Calculated lattice parameter a, Young's modulus, Poisson's ratio and elastic constant C11, crystals with the antifluorite structure

Below are lattice parameter a, Young's modulus, Poisson's ratio and elastic constant C11 for 13 crystals with the antifluorite structure. All numbers come from our own PET-OMat-S calculations in UPET 0.3.1.

| crystal | a (Å) | Young's modulus (GPa) | Poisson's ratio | C11 (GPa) |
|---|---|---|---|---|
| Ti2Ni | 5.845 | 30.6 | 0.4560 | 153 |
| Ca2Sn | 7.569 | 50.4 | 0.2250 | 63 |
| Ga2Au | 6.197 | 51.1 | 0.3959 | 95 |
| Ga2Pt | 6.020 | 55.1 | 0.4009 | 114 |
| Al2Pt | 5.958 | 57.2 | 0.4279 | 151 |
| In2Au | 6.647 | 59.8 | 0.2974 | 75 |
| In2Pt | 6.467 | 62.3 | 0.3800 | 113 |
| Al2Ru | 5.861 | 95.7 | 0.3752 | 176 |
| Pd2Si | 5.726 | 97.7 | 0.3962 | 195 |
| Mg2Si | 6.366 | 110.0 | 0.2002 | 127 |
| Al2Co | 5.659 | 118.2 | 0.3320 | 175 |
| Cu2C | 4.973 | 200.4 | 0.3142 | 341 |
| Co2P | 5.155 | 288.0 | 0.2814 | 438 |

Co2P has the highest Young's modulus in the table, at 288.0 GPa, and Ti2Ni the lowest, at 30.6 GPa. We see a general tendency for a higher elastic constant C11 to go with a higher Young's modulus. Ti2Ni and In2Au do not fit the tendency. With the higher elastic constant C11 (153 GPa against 75 GPa), Ti2Ni still has the lower Young's modulus (30.6 GPa against 59.8 GPa). Replacing one element by the next heavier member of its group changes the Young's modulus without a consistent direction: Al2Pt 57.2 GPa, Ga2Pt 55.1 GPa, In2Pt 62.3 GPa.